### Computed refractive index at 589 nm and effective hole mass, crystals of space group I-42d

For each of 14 crystals of space group I-42d, the file records the refractive index at 589 nm and effective hole mass as calculated with PBEsol using VASP 6.6.1.

```json
[
  {"crystal": "CdSiAs2", "refractive index at 589 nm": 4.66, "hole mass (mₑ)": 0.103},
  {"crystal": "MgSiAs2", "refractive index at 589 nm": 4.48, "hole mass (mₑ)": 0.217},
  {"crystal": "MgGeP2", "refractive index at 589 nm": 4.44, "hole mass (mₑ)": 0.267},
  {"crystal": "ZnSnP2", "refractive index at 589 nm": 4.43, "hole mass (mₑ)": 0.144},
  {"crystal": "CdGeP2", "refractive index at 589 nm": 4.31, "hole mass (mₑ)": 0.147},
  {"crystal": "CuBSe2", "refractive index at 589 nm": 3.90, "hole mass (mₑ)": 0.329},
  {"crystal": "MgSiP2", "refractive index at 589 nm": 3.68, "hole mass (mₑ)": 0.338},
  {"crystal": "ScAgS2", "refractive index at 589 nm": 3.39, "hole mass (mₑ)": 1.111},
  {"crystal": "CuBS2", "refractive index at 589 nm": 3.35, "hole mass (mₑ)": 0.584},
  {"crystal": "MgPbP2", "refractive index at 589 nm": 3.25, "hole mass (mₑ)": 0.157},
  {"crystal": "AgGaS2", "refractive index at 589 nm": 3.11, "hole mass (mₑ)": 0.350},
  {"crystal": "AlAgSe2", "refractive index at 589 nm": 3.08, "hole mass (mₑ)": 0.324},
  {"crystal": "AlCuS2", "refractive index at 589 nm": 3.02, "hole mass (mₑ)": 0.636},
  {"crystal": "Zn2SiO4", "refractive index at 589 nm": 1.92, "hole mass (mₑ)": 2.721}
]
```

At 2.721 mₑ, the effective hole mass of Zn2SiO4 is the largest in the table, whereas that of CdSiAs2, at 0.103 mₑ, is the smallest. As a rule, though not without exception, a larger effective hole mass is accompanied by a lower refractive index at 589 nm in this set.

CuBSe2 and MgPbP2 go against this tendency. The effective hole mass of CuBSe2 is larger (0.329 mₑ compared with 0.157 mₑ), but its refractive index at 589 nm, at 3.90, is higher than the 3.25 of MgPbP2. Likewise, ScAgS2 has a larger effective hole mass than AlAgSe2 (1.111 mₑ versus 0.324 mₑ), whilst its refractive index at 589 nm is higher (3.39 versus 3.08).